## Crystals that contain carbon, calculated bulk modulus and Young's modulus

This page collects calculated bulk modulus and Young's modulus for 17 crystals that contain carbon. The calculations were carried out in UPET at the PET-OMat-S level. The mean atomic mass column is obtained from the formula alone, not from the calculations.

```
crystal,mean atomic mass (u),bulk modulus (GPa),Young's modulus (GPa)
Al2CS (P3m1),25,90,143.91
V2CN (P-6m2),32,247,233.44
ScVAlC (P-6m2),34,111,174.50
TaAl5Si2C4 (P-3m1),35,126,142.23
VMnC (I-4m2),39,125,197.51
AlFe3C (Pm-3m),41,217,326.70
HfTi3CN3 (Amm2),47,253,397.94
Si5Ge3PbC3 (P3m1),50,91,129.46
ZrNbCN (Pmmm),53,252,365.85
Zr5Si2C3 (R-3m),55,154,235.35
ScTaC2 (R-3m),62,231,413.28
TaCrC2 (P4/mmm),64,244,388.34
Ni3Pd3C2 (C2),65,174,137.97
Ta4Nb4P3C5 (Cm),78,208,213.75
Ta4VC5 (Immm),83,306,442.39
Zr3Hf3C2N2 (R3),86,184,259.43
Ta4CN (P312),125,276,328.87
```

In general, the bulk modulus is higher where the Young's modulus is higher. An exception is found for ScTaC2 and Ta4CN: the Young's modulus of ScTaC2 is higher (413.28 GPa against 328.87 GPa), yet its bulk modulus is lower (231 GPa against 276 GPa). A mean Young's modulus of 169.01 GPa is found for the 3 crystals that contain silicon, compared with 287.42 GPa for the rest.